## Table of effective hole mass and band gap: crystals of four elements

Here we compare 6 crystals of four elements by their effective hole mass and band gap. The values are not measured but calculated, with vdW-DF-C09 in SIESTA 5.4.2. Before these calculations, the structures were relaxed with rev-vdW-DF2.

```
crystal     structure  hole mass (mₑ)  band gap (eV)
WMo3Te5Se3       P3m1           1.005           0.35
GeSnBi4Te8       C2/m           0.080           0.43
WMo3Te6Se2       P3m1           1.512           0.59
W2Mo2TeSe7       P3m1           1.466           0.61
GaB3P2N2          R3m           0.408           0.69
Ca2TaBiO6        Pmm2           1.150           1.54
```

The largest band gap in the table belongs to Ca2TaBiO6, at 1.54 eV, and the smallest to WMo3Te5Se3, at 0.35 eV. There is no obvious connection here between effective hole mass and band gap. The mean band gap is 0.52 eV for the 3 crystals that contain selenium and 0.89 eV for the rest of the table.